Exercise: comparing minimum optical phonon frequency, elastic constant C33 and elastic constant C13 across crystals that contain nitrogen

Let us work through a set of 16 crystals that contain nitrogen. Their minimum optical phonon frequency, elastic constant C33 and elastic constant C13 were calculated with SevenNet at the SevenNet-l3i5 level and are listed below.

```
crystal     structure  min. optical phonon at Γ (cm⁻¹)  C33 (GPa)  C13 (GPa)
Hf3Ge3N8         R-3m                              -33        341      108.2
HfWN2           P-6m2                               93        599      285.8
GaInAsN          P3m1                               63        127       36.9
NbMoN            P3m1                              108        372      207.9
Ta3V3C2N           P3                              105        343      199.1
HfCrN2         P4/mmm                             -131        447      170.1
CrWMoN3           R32                              -98        674      165.3
ZrTi2Nb3N6       P3m1                               67        375      228.3
HfMoN            P3m1                              127        350      243.3
ZrGeN2           R-3m                             -156        201      142.8
NaAu2N         P4/mmm                               64         59        8.5
Sc2AlN3         P-3m1                              142        437       92.9
TaMo2N3         P-3m1                             -124        381      289.4
TiSn2N2O       I4/mmm                              -80         60       24.3
ZrHf2TiN4       I-4m2                              125        504      140.8
HfTi4V2N7         R3m                               69        446      249.5
```

Plotting elastic constant C33 against minimum optical phonon frequency for this table would show a scatter without a clear trend. The minimum optical phonon frequency ranges from -156 cm⁻¹ for ZrGeN2 up to 142 cm⁻¹ for Sc2AlN3.

Look at the signs in the phonon table. Any negative entry is how an imaginary frequency is written, and an imaginary frequency tells us the structure is not stable in this form. Some of the crystals in this list exist only on paper. Calculations of this kind do not settle whether all of them can be made.